Table of ionisation energy, band gap and electron affinity for films that contain sulfur

We consider 6 films that contain sulfur. Their ionisation energy, band gap and electron affinity were computed in VASP 6.6.1 at the TASK level and are listed below. The structures used here come from an earlier relaxation with PBEsol.

| crystal | crystal structure | film | ionisation energy (eV) | band gap (eV) | electron affinity (eV) |
|---|---|---|---|---|---|
| Zn7Al7P5S7N2(11-20) | – | 13 Å, N at the surface | 5.46 | 2.99 | 2.5 |
| Sn2PbS3(11-20) | P-3m1 | 8.2 Å | 4.45 | 1.70 | 2.7 |
| Zn7Al7Sb2P5S7(11-20) | – | 13 Å, Sb at the surface | 5.77 | 2.33 | 3.4 |
| Zn7Al7As2P5S7(11-20) | – | 13 Å, As at the surface | 6.14 | 2.67 | 3.5 |
| ZnAlPS(11-20) | – | 13 Å, P at the surface | 6.20 | 2.69 | 3.5 |
| Ga10Hg5Se6S4(010) | – | 9 Å, S at the surface | 5.35 | 1.72 | 3.6 |

A trend is visible. Crystals with a higher ionisation energy mostly show a larger band gap. Not every pair follows this. Zn7Al7As2P5S7(11-20) has an ionisation energy of 6.14 eV, and Zn7Al7P5S7N2(11-20) one of 5.46 eV. The band gap of Zn7Al7As2P5S7(11-20) is smaller, however, at 2.67 eV compared with 2.99 eV. The band gap reaches its maximum for Zn7Al7P5S7N2(11-20) and its minimum for Sn2PbS3(11-20). The two values are 2.99 eV and 1.70 eV.